**Crystals of four elements: Debye temperature and formation energy**

Table entries give the Debye temperature and formation energy for 9 crystals of four elements. These values come from PET-MAD-S 1.6 calculations carried out in UPET 0.3.1.

```
crystal      structure  elastic Debye temperature (K)  formation energy (eV/atom)
Ti2NbMoC4         P2/m                         730.60                     −0.7194
YAl3Ga2N6           Cm                         624.24                     −1.2520
ZrHf2TiN4           Cm                         537.94                     −1.9375
Y6AlGaC2         Fm-3m                         430.03                     −0.6100
Al3InSbP3         Pmm2                         363.37                     −0.4753
ScCu2IN2         P-6m2                         326.30                     −0.2589
Al3GaSb2As2       Cmm2                         309.02                     −0.3779
GaIn3Sb2P2        Fmm2                         247.73                     −0.2562
Zn2CdHg3Te6         P1                         161.81                     −0.3998
```

A higher Debye temperature usually goes together with a lower formation energy in this table. The tendency does not hold for Ti2NbMoC4 and ZrHf2TiN4. Of the two, Ti2NbMoC4 has the higher Debye temperature, at 730.60 K compared with 537.94 K. Its formation energy, however, is higher: −0.7194 eV/atom compared with −1.9375 eV/atom. The Debye temperature ranges from 161.81 K for Zn2CdHg3Te6 to 730.60 K for Ti2NbMoC4.